Fermi velocity and elastic constant C13 of crystals that contain niobium from calculation

Using GPAW 26.7.0 with r2SCAN, the Fermi velocity and elastic constant C13 were calculated for 6 crystals that contain niobium, and the table below presents them side by side.

| crystal | structure | mean Fermi velocity (×10⁵ m/s) | C13 (GPa) |
|---|---|---|---|
| NbCoRu2 | P4/mmm | 4.0 | 227 |
| NbRu | P4/mmm | 4.8 | 201 |
| NbCu | P4/mmm | 5.5 | 138 |
| NbAs2 | I4/mmm | 8.4 | 74 |
| NbP2 | I4/mmm | 8.7 | 70 |
| TaNbSi2 | P4/mmm | 5.9 | 50 |

Of all the crystals in the table, NbP2 has the highest Fermi velocity, at 8.7 ×10⁵ m/s, whereas NbCoRu2 has the lowest Fermi velocity, at 4.0 ×10⁵ m/s. If we order the crystals by elastic constant C13, we see that those with a higher elastic constant C13 mostly have a lower Fermi velocity, though not in every case. Compare NbAs2 with TaNbSi2: NbAs2 has the higher elastic constant C13, 74 GPa against 50 GPa, while its Fermi velocity of 8.4 ×10⁵ m/s is higher than the 5.9 ×10⁵ m/s of TaNbSi2.